The table lists 7 crystals of space group P-3m1 with their shear modulus, basal-plane lattice thermal conductivity at 300 K and bulk modulus. I calculated all values with PBEsol in GPAW 26.7.0.

```
crystal   shear modulus (GPa)  basal-plane lattice thermal conductivity at 300 K (W/(m K))  bulk modulus (GPa)
CaCd2As2                31.77                                                          2.6                  57
CaMg2P2                 43.40                                                          7.6                  60
CaCd2P2                 38.03                                                          3.9                  64
Ca2MgS3                 42.48                                                         10.1                  67
KIrS2                   41.66                                                         26.0                  78
NaIrS2                  40.49                                                         22.6                  79
LiIrS2                  45.23                                                         21.1                  81
```

As a rule, the basal-plane lattice thermal conductivity at 300 K is higher where the bulk modulus is higher, with some exceptions. LiIrS2 and KIrS2 do not fit the tendency. With 81 GPa against 78 GPa, LiIrS2 has the higher bulk modulus, while its basal-plane lattice thermal conductivity at 300 K of 21.1 W/(m K) is lower than the 26.0 W/(m K) of KIrS2. For the 4 entries that contain calcium, the mean bulk modulus comes to 62 GPa. For the others it is 79 GPa.